**Ionisation energy, electron affinity and minimum direct gap of single layers**

The table lists ionisation energy, electron affinity and minimum direct gap for 10 single layers. We compute every value with rev-vdW-DF2, running Quantum ESPRESSO 7.5.

```
crystal,ionisation energy (eV),electron affinity (eV),minimum direct gap (eV)
MgH2O2,4.708,1.717,2.99
B2O3,7.309,1.917,6.00
TlGeF3,6.458,2.097,4.37
InBr,5.224,2.677,2.57
GeC,5.009,2.980,2.03
As,5.470,3.942,1.91
GaS,6.460,3.984,2.60
CdPTe3,5.293,4.577,0.72
Sb4Te3Se3,5.231,4.933,0.62
WO2,6.666,5.228,1.93
```

WO2 has the largest electron affinity in the table, 5.228 eV, and MgH2O2 has the smallest, 1.717 eV. When the electron affinity goes up, the minimum direct gap mostly goes down. One exception shows up with GaS and GeC: GaS has the larger electron affinity (3.984 eV against 2.980 eV), and still its minimum direct gap is larger, 2.60 eV against 2.03 eV.